## Comparing layer spacing and band gap among sheets that contain platinum

Here we look at 10 sheets that contain platinum. Their layer spacing and band gap, as listed below, are results of calculations with LDA, performed in SIESTA.

<table>
<tr><th>crystal</th><th>form</th><th>layer spacing (Å)</th><th>band gap (eV)</th></tr>
<tr><td>PtSe2</td><td>turned 180°, Se over a deeper Se</td><td>5.2980</td><td>0.43</td></tr>
<tr><td>Pt2TeSe3</td><td>2 layers</td><td>9.9364</td><td>0.00</td></tr>
<tr><td>TiPtTe2Se2</td><td>2 layers</td><td>5.9938</td><td>0.00</td></tr>
<tr><td>Pt3Se5S</td><td>2 layers</td><td>4.9647</td><td>0.26</td></tr>
<tr><td>HfPtSe3S</td><td>2 layers</td><td>5.7164</td><td>0.36</td></tr>
<tr><td>TaPtSeS3</td><td>2 layers</td><td>5.6737</td><td>0.00</td></tr>
<tr><td>PtSeS</td><td>2 layers</td><td>4.8592</td><td>0.37</td></tr>
<tr><td>Pt3Te2Se4</td><td>2 layers</td><td>14.9140</td><td>0.00</td></tr>
<tr><td>PtSnSe2S2</td><td>3 layers</td><td>5.3683</td><td>0.58</td></tr>
<tr><td>Pt2TeS</td><td>2 layers</td><td>6.4002</td><td>0.00</td></tr>
</table>

For HfPtSe3S the layer spacing is 5.7164 Å and for TaPtSeS3 it is 5.6737 Å, almost the same value. The band gap, on the other hand, is 0.36 eV for HfPtSe3S and 0.00 eV for TaPtSeS3. There is a general tendency for the band gap to be smaller where the layer spacing is larger. The tendency does not hold for every pair. Compare PtSnSe2S2 and Pt3Se5S: PtSnSe2S2 has the larger layer spacing (5.3683 Å against 4.9647 Å), while its band gap is larger (0.58 eV against 0.26 eV).